Calculated volume per atom and formation energy of crystals that contain zinc

The table lists 8 crystals that contain zinc with their volume per atom and formation energy, calculated with PBEsol in the unnamed code. Values of mean atomic mass follow directly from the chemical formula.

```
crystal        structure  volume per atom (Å³)  mean atomic mass (u)  formation energy (eV/atom)
ZnMoN2             P-3m1                  9.91                 47.34                     -0.1092
Zn2CdO3             Imm2                 13.03                 48.53                     -1.2997
Zn13Fe              C2/m                 13.73                 64.70                     -0.0357
ZnCd2HgO4           P3m1                 15.23                 69.35                     -0.8834
LaMnZn2           P4/mmm                 18.30                 81.15                      0.0051
MgZn2Cd2Te5          R3m                 31.46                101.79                     -0.4568
Zn2CdHgTe2Se2         Pm                 28.11                107.11                     -0.4115
Zn2HgTe2Se          P3m1                 28.13                110.92                     -0.3513
```

The volume per atom ranges from 9.91 Å³ for ZnMoN2 to 31.46 Å³ for MgZn2Cd2Te5. A tendency is seen for the volume per atom to be larger in crystals whose mean atomic mass is higher. Zn2CdHgTe2Se2 and MgZn2Cd2Te5 run against this. Zn2CdHgTe2Se2 has the higher mean atomic mass (107.11 u against 101.79 u), but its volume per atom, 28.11 Å³, is smaller than the 31.46 Å³ of MgZn2Cd2Te5. Averaged over the 3 crystals that contain tellurium, the volume per atom is 29.23 Å³. Over the remaining crystals it is 14.04 Å³.